### Results for crystals of space group P2_1: minimum direct gap and formation energy

Using VASP 6.6.1 at the r2SCAN level, we calculated the minimum direct gap and formation energy of 16 crystals of space group P2_1. The table summarizes the results. The mean atomic mass requires no calculation, as the formula determines it.

\begin{tabular}{lrrr}
\hline
crystal & minimum direct gap (eV) & mean atomic mass (u) & formation energy (eV/atom) \\
\hline
SiCO4 & 7.362 & 17.35 & -1.952 \\
AlPO4 & 6.302 & 20.33 & -2.918 \\
SiGeN2O & 4.451 & 28.95 & -1.281 \\
Ge2PN3 & 1.762 & 36.38 & 0.288 \\
ZrGeO4 & 3.940 & 37.98 & -2.706 \\
CrWO6 & 1.463 & 41.48 & -1.836 \\
LiAgGeS3 & 2.171 & 47.27 & -0.682 \\
ScTaO4 & 3.663 & 48.32 & -3.477 \\
NaAgGeS3 & 1.919 & 49.95 & -0.641 \\
SiGe & 0.784 & 50.36 & 0.012 \\
KAgGeS3 & 2.407 & 52.63 & -0.693 \\
SiGeAs2O & 1.424 & 53.31 & -0.598 \\
ZrHfO4 & 4.308 & 55.62 & -3.865 \\
YTaO4 & 3.772 & 55.64 & -3.517 \\
SiGe4Sn & 0.239 & 72.89 & 0.042 \\
ZnCd3Se4 & 1.215 & 89.81 & -0.769 \\
\hline
\end{tabular}

SiCO4 has the largest minimum direct gap in the table at 7.362 eV, while SiGe4Sn has the smallest at 0.239 eV. In most cases, the formation energy is lower where the minimum direct gap is larger.

The trend does not hold for SiCO4 and YTaO4. Although the minimum direct gap of SiCO4 is larger (7.362 eV versus 3.772 eV), its formation energy, −1.952 eV/atom, is higher than that of YTaO4, −3.517 eV/atom. Going down the group for the varied element, the minimum direct gap changes direction along the way (LiAgGeS3 2.171 eV, NaAgGeS3 1.919 eV, KAgGeS3 2.407 eV).